# Calculated density and mean nearest-neighbour distance of crystals that contain indium

Below are density and mean nearest-neighbour distance for 7 crystals that contain indium. These are calculated values, obtained with vdW-DF-C09 in SIESTA 5.4.2. The mean atomic mass needs no calculation. It is fixed by the formula.

```
crystal              mean atomic mass (u)  density (g/cm³)  mean nearest-neighbour distance (Å)
In2O (Pn-3m)                           82            6.119                                2.212
In5As2P3 (R3m)                         82            5.005                                2.588
In2Se3 (P-3m1)                         93            6.013                                2.728
InPd7 (Fm-3m)                         107           11.775                                2.778
In3AuSb2Te2 (P-4m2)                   130            6.244                                2.802
InPt7 (Fm-3m)                         185           19.656                                2.807
ScIn3 (Cu3Au type)                     97            7.236                                3.161
```

- In most cases, the crystal with the higher density also has the higher mean atomic mass.
- Compare In2O with In2Se3. The density is 6.119 g/cm³ for In2O and 6.013 g/cm³ for In2Se3. The mean atomic mass is 82 u for In2O and 93 u for In2Se3, so In2O has the lower mean atomic mass despite its higher density.
- Of all crystals listed, InPt7 has the highest density (19.656 g/cm³) and In5As2P3 the lowest (5.005 g/cm³).